**Computed maximum atomic spin moments for crystals that contain chromium**

We calculated the maximum atomic spin moments of 12 crystals that contain chromium with r2SCAN in VASP. The table collects the results. The structures had been relaxed with PBE+U before these calculations. The column of mean atomic mass comes from the formula, not from the calculations.

```
crystal	mean atomic mass (u)	max. spin moment of an atom (μB)
Li4VCrO6 (C2/c)	19	2.77
CrP3O9 (Cc)	22	2.85
Na5CrF8 (R-3m)	23	2.88
CrFeO3 (R-3)	31	4.06
KCr2InF10 (Pmma)	32	2.83
Cr3CdNiO8 (R-3m)	35	2.37
CsCrSiO4 (Pnma)	40	2.78
Ca2HfCrO6 (Pm)	41	1.98
Cr2Sb2O7 (Fd-3m)	42	3.81
Rb2CrO3 (Cmce)	45	1.75
La2VCrO6 (P2_1/c)	48	2.77
CrTl2AgF6 (Fm-3m)	68	2.88
```

In the table, the largest maximum atomic spin moment belongs to CrFeO3 (4.06 μB) and the smallest maximum atomic spin moment to Rb2CrO3 (1.75 μB). The data show no clear connection between the maximum atomic spin moment and the mean atomic mass. A pair with similar maximum atomic spin moment but clearly different mean atomic mass is KCr2InF10 (2.83 μB, 32 u) and CrTl2AgF6 (2.88 μB, 68 u).